**Crystals of space group P4/mmm and their calculated volume per atom and density**

For 10 crystals of space group P4/mmm, the volume per atom and density given here were obtained from PBE calculations carried out with VASP 6.6.1. The mean atomic mass listed in the table is not a result of the calculations but follows directly from the chemical formula.

```
crystal    mean atomic mass (u)  volume per atom (Å³)  density (g/cm³)
BaTiO3                     46.6                  13.1              5.9
BiS7                       54.2                  20.2              4.4
Ta2S                      131.3                  19.8             11.0
Sc2AlF3                    29.0                  15.6              3.1
TiIrSi4                    58.7                  15.8              6.2
LuIn2BrO2                  86.1                  20.9              6.9
YBe                        49.0                  19.9              4.1
Hf2Sb                     159.6                  25.4             10.4
SnPb5Se6                  135.7                  29.7              7.6
Si3O2                      23.3                  12.8              3.0
```

Among the entries, SnPb5Se6 has the largest volume per atom at 29.7 Å³, while Si3O2 has the smallest, at 12.8 Å³. The mean atomic mass and the volume per atom tend to rise together: where the mean atomic mass is higher, the volume per atom is mostly larger too. The tendency does not hold for every pair. Ta2S has the higher mean atomic mass (131.3 u against 54.2 u for BiS7), yet its volume per atom of 19.8 Å³ is smaller than that of BiS7, at 20.2 Å³. TiIrSi4 and YBe likewise depart from the tendency, since TiIrSi4 has the higher mean atomic mass (58.7 u versus 49.0 u) while its volume per atom of 15.8 Å³ is smaller than the 19.9 Å³ found for YBe. Taken separately, the 3 crystals that contain oxygen average 15.6 Å³ in volume per atom, and the rest average 20.9 Å³.